Calculated Young's modulus, elastic constant C13 and mean nearest-neighbour distance of crystals of space group P4/mmm that contain platinum

For 16 crystals of space group P4/mmm that contain platinum we calculated the Young's modulus, elastic constant C13 and mean nearest-neighbour distance with PET-OMat-S, using UPET, and collected the results in the table below. No calculation went into the mean atomic mass. It is derived from the formula of each crystal.

```
crystal      Young's modulus (GPa)  C13 (GPa)  mean nearest-neighbour distance (Å)  mean atomic mass (u)
GaFe6Pt                     126.64      126.9                                2.571                 74.98
FeNi6Pt                     231.97      155.5                                2.497                 75.39
Fe6PdPt                      98.03      116.5                                2.635                 79.57
Fe2Ni9Pt                    234.83      149.0                                2.488                 69.58
Ni9PtRu2                    229.54      167.8                                2.527                 77.12
TaNbPt6                     200.52      219.7                                2.818                180.54
CoNi9Pt2                    235.60      166.0                                2.510                 81.44
Al6Co3PtRu2                 226.85      132.9                                2.525                 61.33
HgPt                         92.70      123.9                                2.909                197.84
MnNi9Pt2                    225.55      154.4                                2.537                 81.11
Ni6PdPt                     221.78      160.4                                2.572                 81.71
Al6CuPt                      51.63       64.0                                2.744                 52.56
Ta6PdPt                     162.20      172.4                                2.828                173.40
Fe5Cu4Pt                    187.34      128.6                                2.570                 72.85
Al6CoNi4Pt                  176.88      143.9                                2.510                 54.22
Zn3PtTeSe3                   84.09       40.6                                2.719                 94.47
```

Across the table, a larger mean nearest-neighbour distance tends to go with a lower Young's modulus. TaNbPt6 and GaFe6Pt are an example where the tendency fails: the mean nearest-neighbour distance of TaNbPt6 is larger (2.818 Å against 2.571 Å), and still its Young's modulus, 200.52 GPa, is higher than the 126.64 GPa found for GaFe6Pt. With mean nearest-neighbour distances of 2.571 Å and 2.572 Å, GaFe6Pt and Ni6PdPt are nearly alike in this respect. Their Young's moduli, however, are 126.64 GPa and 221.78 GPa. These results do not establish that every crystal in the set can be made, and some of them exist only on paper.